## Calculated mean nearest-neighbour distance and band gap for crystals of space group P-3m1

The mean nearest-neighbour distance and band gap given here for 8 crystals of space group P-3m1 were obtained by calculation, using r2SCAN+D4 as implemented in the unnamed code. The mean atomic mass in the table is not a result of the calculations. It follows directly from the chemical formula.

```
crystal	mean nearest-neighbour distance (Å)	band gap (eV)	mean atomic mass (u)
CaMg2Bi2	2.988	1.10	101.3
CaZn2Sb2	2.783	0.17	82.9
CaMg2As2	2.720	1.66	47.7
In2SeS	2.585	1.06	85.2
Al3Cu2	2.448	0.00	41.6
MgBe2As2	2.380	0.85	38.4
In2O3	2.152	1.34	55.5
MgZnO2	2.107	2.67	30.4
```

The mean nearest-neighbour distance ranges from 2.107 Å for MgZnO2 to 2.988 Å for CaMg2Bi2. Crystals with a higher mean atomic mass mostly have a larger mean nearest-neighbour distance as well, though not in every case. Compare In2O3 with Al3Cu2. Although In2O3 has the higher mean atomic mass (55.5 u, against 41.6 u for Al3Cu2), its mean nearest-neighbour distance of 2.152 Å is smaller than the 2.448 Å of Al3Cu2.